Table of density of states near the Fermi level and formation energy for crystals of space group I4/mmm that contain antimony

Calculations with PBE in SIESTA gave the density of states near the Fermi level and formation energy of 6 crystals of space group I4/mmm that contain antimony, which are listed in the table. The column of mean atomic mass was derived from the chemical formula alone and was not calculated.

```
crystal  DOS within 0.2 eV of the Fermi level (states/eV per atom)  formation energy (eV/atom)  mean atomic mass (u)
Cd4Sb2O                                                       0.28                       −0.18                 101.3
Si2Sb2O                                                       0.35                       −0.31                  63.1
CaMnSb2                                                       0.64                       −0.42                  84.6
BaMnSb2                                                       0.72                       −0.52                 108.9
Ti2Sb                                                         0.95                       −0.44                  72.5
LuZrSb                                                        0.95                       −0.72                 129.3
```

A higher formation energy tended to go with a lower density of states near the Fermi level in this table. An example that did not follow was Ti2Sb against BaMnSb2. The formation energy was −0.44 eV/atom for Ti2Sb and −0.52 eV/atom for BaMnSb2, yet the density of states near the Fermi level of Ti2Sb (0.95 states/eV per atom) was higher than that of BaMnSb2 (0.72 states/eV per atom).